Crystals that contain aluminium: effective hole mass, Debye temperature and formation energy

What follows are calculated effective hole mass, Debye temperature and formation energy for 8 crystals that contain aluminium. I did the calculations in the unnamed plane-wave code at the r2SCAN+D3(BJ)-ATM level.

```
crystal       structure  hole mass (mₑ)  elastic Debye temperature (K)  formation energy (eV/atom)
Al2In2SbAsP2       Pmm2            0.21                          320.6                     −0.3992
Al2InSbP2          P3m1            0.25                          350.5                     −0.4138
Al3Sb2As           P3m1            0.28                          321.8                     −0.3142
Al3AsP2            P3m1            0.34                          498.4                     −0.6844
La2YAl3O9         P-3m1            0.86                          727.8                     −3.6266
ScAlO3              R3c            1.11                          808.3                     −3.5756
Li3Al2GaO6         C2/m            1.33                          840.7                     −2.7396
AlInO3              R3c            2.77                          643.6                     −2.5572
```

I see a general trend: a higher Debye temperature usually comes with a lower formation energy. An exception I noticed is Li3Al2GaO6: its Debye temperature of 840.7 K is above the 727.8 K of La2YAl3O9, but its formation energy, −2.7396 eV/atom, is higher than the −3.6266 eV/atom I get for La2YAl3O9. If I take only the 4 crystals that contain oxygen, the Debye temperature averages 755.1 K. The others average 372.8 K. Of all the crystals here, Li3Al2GaO6 has the highest Debye temperature, 840.7 K, and Al2In2SbAsP2 the lowest Debye temperature, 320.6 K. One caveat: calculations of this sort cannot confirm that every crystal here can be made, and some are only known on paper.